### Computed band gaps across crystals that contain caesium

For 13 crystals that contain caesium we calculated the band gaps with WC in GPAW, and the results are in the table below. These calculations start from structures that had already been relaxed with PBEsol. Keep in mind that the mean atomic mass is worked out from the formula alone.

| crystal | band gap (eV) | mean atomic mass (u) |
|---|---|---|
| Cs2NaMnF6 (Fm-3m) | 0.0 | 45.8 |
| Cs2NaInF6 (Fm-3m) | 5.5 | 51.8 |
| Cs2Al2Sb2O7 (P-3m1) | 3.6 | 51.9 |
| CsMgCl3 (R-3m) | 5.0 | 52.7 |
| CsSn2PCl6 (P4/mmm) | 0.0 | 61.4 |
| Cs3CeF6 (Fm-3m) | 0.0 | 65.3 |
| Cs2GaAgCl6 (P4/mmm) | 0.0 | 65.6 |
| CsO (Immm) | 1.8 | 74.5 |
| Cs2PbCl6 (Fm-3m) | 1.4 | 76.2 |
| Cs2TlAgCl6 (P4/mmm) | 0.0 | 79.1 |
| Cs3RbIBrCl2 (P4/mmm) | 4.3 | 95.2 |
| CsPbI2Br (Pmmm) | 2.0 | 134.8 |
| CsPbI2Br (P4/mmm) | 1.1 | 134.8 |

There is no clear pattern linking the mean atomic mass to the band gap in this table.